# Overview of Poisson's ratio, volume per atom, elastic constant C11 and elastic constant C12 in crystals of space group P3m1

For 9 crystals of space group P3m1, the Poisson's ratio, volume per atom, elastic constant C11 and elastic constant C12 were calculated with PET-OMat-S+D3(BJ) in UPET. The results are given below. Some of these crystals exist only on paper. Calculations of this kind do not tell whether all of them can be made.

| crystal | Poisson's ratio | volume per atom (Å³) | C11 (GPa) | C12 (GPa) |
|---|---|---|---|---|
| Al2Ga4Sb3As3 | 0.267 | 25.8 | 107.56 | 37 |
| CdHgS2 | 0.377 | 25.6 | 78.38 | 50 |
| Hf2Se3S | 0.216 | 23.6 | 124.27 | 28 |
| VSnS4 | 0.272 | 19.9 | 115.84 | 31 |
| TiSn2Se3S3 | 0.276 | 22.7 | 110.64 | 39 |
| PtSnS4 | 0.251 | 20.3 | 156.76 | 48 |
| Al4TeSe2S | 0.263 | 25.1 | 88.83 | 21 |
| Bi5SbTe7Se2 | 0.300 | 32.2 | 66.84 | 23 |
| Al3Ga5Te8 | 0.189 | 30.0 | 66.25 | 17 |

- There is an inverse tendency: where the elastic constant C11 is higher, the volume per atom is usually smaller.
- Al2Ga4Sb3As3 is an exception to this: its elastic constant C11 is higher than that of CdHgS2 (107.56 GPa against 78.38 GPa), yet its volume per atom is larger (25.8 Å³ against 25.6 Å³).
- Of the crystals in the table, Bi5SbTe7Se2 has the largest volume per atom, at 32.2 Å³, and VSnS4 has the smallest volume per atom, at 19.9 Å³.